For 13 indium vacancies in crystals that contain phosphorus, the defect formation energy and maximum shift of a host atom were calculated in VASP at the r2SCAN level and are listed below.

```
crystal    crystal structure                                               defect  defect formation energy (eV)  max. shift of a host atom (Å)
In6AsP5                 C222           In vacancy (next to 4 P), cell of 23 atoms                           4.7                            0.1
Al2In2P3N               P3m1   In vacancy (next to 3 N and 1 P), cell of 31 atoms                           4.6                            0.4
AlIn2PN2                  Cm           In vacancy (site 3 of 4), cell of 35 atoms                           4.5                            1.1
Ga2InAsP2                 Cm                         In vacancy, cell of 35 atoms                           4.4                            0.2
In4As3P                  R3m           In vacancy (site 3 of 4), cell of 31 atoms                           4.4                            0.4
GaIn3P4                   Cm           In vacancy (site 1 of 3), cell of 31 atoms                           4.4                            0.4
GaInP2                  P3m1                         In vacancy, cell of 35 atoms                           4.3                            0.3
In6As5P                   Cm           In vacancy (site 6 of 6), cell of 23 atoms                           4.0                            0.2
AlIn2As2P               Imm2                         In vacancy, cell of 29 atoms                           4.0                            0.4
In4SbP3                P-43m                         In vacancy, cell of 31 atoms                           3.2                            2.3
InBSbP                   R3m                         In vacancy, cell of 27 atoms                           2.6                            0.3
In2SbP                  P3m1  In vacancy (next to 1 P and 3 Sb), cell of 35 atoms                           2.3                            0.5
InP                rock salt                         In vacancy, cell of 31 atoms                           2.3                            0.1
```

Sorting by defect formation energy does not bring the maximum shifts of a host atom into any recognisable pattern. Splitting the table, the 3 crystals that contain antimony average 2.7 eV in defect formation energy, while the remaining ones average 4.2 eV.

Each defect is neutral, and its energy is given for atoms exchanged with the pure elements.